For 17 zinc vacancies, we calculated the maximum shift of a host atom, maximum atomic spin moment, defect formation energy and outward shift of the neighbours with PBEsol as implemented in VASP.

\begin{tabular}{lrrrrrr}
\hline
crystal & crystal structure & defect & max. shift of a host atom (Å) & max. spin moment of an atom (μB) & defect formation energy (eV) & mean outward shift of neighbours (Å) \\
\hline
ZnTe & zinc blende & Zn vacancy, cell of 31 atoms & 0.21 & 0.005 & 1.133 & -0.209 \\
Zn3SeS2 & R3m & Zn vacancy (site 1 of 6), cell of 35 atoms & 0.21 & 0.003 & 3.756 & -0.083 \\
HgZnTe2 & R3m & Zn vacancy, +2.4\% biaxial strain in the (0001) plane, cell of 27 atoms & 0.40 & 0.003 & 1.988 & -0.061 \\
Zn2GeO4 & I-42d & Zn vacancy, cell of 27 atoms & 0.11 & 0.212 & 6.447 & 0.072 \\
Zn2AlGa3O8 & R-3m & Zn vacancy, cell of 27 atoms & 0.10 & 0.423 & 6.479 & 0.085 \\
ZnAl2O4 & spinel & Zn vacancy, cell of 27 atoms & 0.09 & 0.349 & 6.505 & 0.089 \\
ZnGa2O4 & spinel & Zn vacancy, cell of 27 atoms & 0.11 & 0.362 & 6.540 & 0.105 \\
Mg3ZnO4 & Cmmm & Zn vacancy, cell of 31 atoms & 0.11 & 0.186 & 5.283 & 0.107 \\
ZnBe3O4 & I-42m & Zn vacancy, +0.5\% biaxial strain in the (001) plane, cell of 31 atoms & 0.13 & 0.394 & 5.107 & 0.118 \\
ZnSnO3 & R32 & Zn vacancy, cell of 39 atoms & 0.20 & 0.201 & 5.820 & 0.127 \\
ZnCdSnO4 & Imma & Zn vacancy, cell of 27 atoms & 0.15 & 0.294 & 5.487 & 0.138 \\
ZnAlInO4 & Imma & Zn vacancy, cell of 27 atoms & 0.22 & 0.431 & 6.068 & 0.144 \\
Zn2SnO4 & spinel & Zn vacancy, cell of 27 atoms & 0.25 & 0.146 & 5.649 & 0.158 \\
MgZnO2 & P3m1 & Zn vacancy (site 1 of 3), cell of 35 atoms & 0.26 & 0.331 & 5.717 & 0.252 \\
Mg3Zn4O7 & R3m & Zn vacancy (site 1 of 4), cell of 41 atoms & 0.26 & 0.333 & 5.713 & 0.257 \\
Na2Zn2O3 & P2\_1/c & Zn vacancy, cell of 27 atoms & 0.55 & 0.226 & 4.771 & 0.290 \\
MgZnCd2O4 & Amm2 & Zn vacancy, cell of 31 atoms & 0.44 & 0.322 & 5.856 & 0.351 \\
\hline
\end{tabular}

Separating the 14 crystals that contain oxygen from the rest gives mean maximum atomic spin moment values of 0.301 μB and 0.004 μB, respectively. In most cases, the crystals with the larger maximum atomic spin moment also have the higher defect formation energy. The tendency does not hold for the Zn vacancy in ZnBe3O4 and the Zn vacancy in Zn2GeO4. Although the Zn vacancy in ZnBe3O4 has a larger maximum atomic spin moment, 0.394 μB compared with 0.212 μB, its defect formation energy of 5.107 eV is lower than the 6.447 eV of the Zn vacancy in Zn2GeO4. The defects carry no charge. Their energies are referenced to the pure elements, with which atoms are exchanged.